Calculated band gaps of crystals that contain sulfur

The table below lists the band gaps of 9 crystals that contain sulfur, as calculated with HSE06@PBE in GPAW. The structural parameters on which these values rest were obtained in an earlier relaxation with LDA. Unlike the other columns, the mean atomic mass is obtained from the formula alone and not from the calculations.

```json
[
  {"crystal": "ZrSnS4 (Imma)", "band gap (eV)": 1.2, "mean atomic mass (u)": 56.36},
  {"crystal": "Cd6Te3SeS2 (Cm)", "band gap (eV)": 1.4, "mean atomic mass (u)": 100.03},
  {"crystal": "NaAg2PS4 (P-42c)", "band gap (eV)": 2.6, "mean atomic mass (u)": 49.74},
  {"crystal": "Na2S (antifluorite)", "band gap (eV)": 3.7, "mean atomic mass (u)": 26.01},
  {"crystal": "ZrSO (P2_13)", "band gap (eV)": 3.8, "mean atomic mass (u)": 46.43},
  {"crystal": "Ag3SbS3 (R3c)", "band gap (eV)": 1.0, "mean atomic mass (u)": 77.36},
  {"crystal": "SiS2 (I-42d)", "band gap (eV)": 3.8, "mean atomic mass (u)": 30.74},
  {"crystal": "Cs2Zn3SN2 (P6/mmm)", "band gap (eV)": 1.4, "mean atomic mass (u)": 65.25},
  {"crystal": "Na3LiS4 (P-3m1)", "band gap (eV)": 2.4, "mean atomic mass (u)": 25.52}
]
```

A similar mean atomic mass does not imply a similar band gap: Na2S and Na3LiS4, at 26.01 u and 25.52 u, have band gap values of 3.7 eV and 2.4 eV. A tendency can be seen for the band gap to be smaller in those crystals whose mean atomic mass is higher. One departure from this pattern concerns ZrSO and Na3LiS4. The mean atomic mass of ZrSO is higher (46.43 u against 25.52 u), while its band gap is larger (3.8 eV against 2.4 eV).